## Calculated mean nearest-neighbour distance and surface energy for films with (100) faces

The table below lists the mean nearest-neighbour distance and surface energy of 11 films with (100) faces, which I calculated with MACE-MPA-0 in MACE.

| crystal | crystal structure | film | mean nearest-neighbour distance (Å) | surface energy (J/m²) |
|---|---|---|---|---|
| Al2PN(100) | P-4m2 | 16.0 Å | 2.06 | 0.8 |
| ThFe2Si2(100) | I4/mmm | 4.0 Å | 2.33 | 1.8 |
| ThCo2Si2(100) | I4/mmm | 4.0 Å | 2.31 | 1.7 |
| BaAl4(100) | I4/mmm | 18.1 Å | 2.86 | 0.7 |
| NiPdSi2(100) | Pmn2_1 | 6.8 Å | 2.32 | 1.5 |
| Zn3SeS2(100) | Imm2 | 7.7 Å | 2.33 | 0.4 |
| ZrSe2(100) | P2_1/c | 6.4 Å | 2.64 | 0.1 |
| Al2Fe(100) | I4/mmm | 7.4 Å | 2.50 | 2.0 |
| MnAlGe(100) | P4/nmm | 3.9 Å | 2.50 | 1.3 |
| ZrSi(100) | Pnma | 3.5 Å | 2.56 | 2.2 |
| TiAl2Ni(100) | I4/mmm | 4.3 Å | 2.52 | 1.4 |

ZrSi(100) had the highest surface energy in the table (2.2 J/m²), and ZrSe2(100) had the lowest surface energy (0.1 J/m²). Plotting the surface energy against the mean nearest-neighbour distance for these crystals gave no clear pattern. A close pair in mean nearest-neighbour distance was NiPdSi2(100) and Zn3SeS2(100), at 2.32 Å and 2.33 Å. Their surface energy was not close at all: 1.5 J/m² and 0.4 J/m².